Values of density of states near the Fermi level and maximum atomic spin moment for 11 sheets that contain tellurium. They were calculated in FLEUR with PBE.

| crystal | DOS within 0.2 eV of the Fermi level (states/eV per atom) | max. spin moment of an atom (μB) |
|---|---|---|
| MnInBiTe4 | 0.24 | 4.3 |
| MnGaBiTe4 | 0.37 | 4.1 |
| HfMnPTe2 | 0.42 | 3.4 |
| FeBiSbTe4 | 0.60 | 3.2 |
| CrTe2 | 0.60 | 2.6 |
| VPt2Te6 | 0.46 | 1.6 |
| CoSb2Te4 | 0.43 | 0.9 |
| CoBiSbTe4 | 0.45 | 0.9 |
| NiBiSbTe4 | 0.61 | 0.8 |
| VWTeSe3 | 0.49 | 0.5 |
| ZrMoTe2Se2 | 0.66 | 0.2 |

MnInBiTe4 has the largest maximum atomic spin moment in the table, 4.3 μB. ZrMoTe2Se2 has the smallest maximum atomic spin moment, 0.2 μB. A larger maximum atomic spin moment mostly goes with a lower density of states near the Fermi level in this table. FeBiSbTe4 goes against this: its maximum atomic spin moment is larger than that of CoSb2Te4 (3.2 μB against 0.9 μB), yet its density of states near the Fermi level is higher (0.60 states/eV per atom against 0.43 states/eV per atom).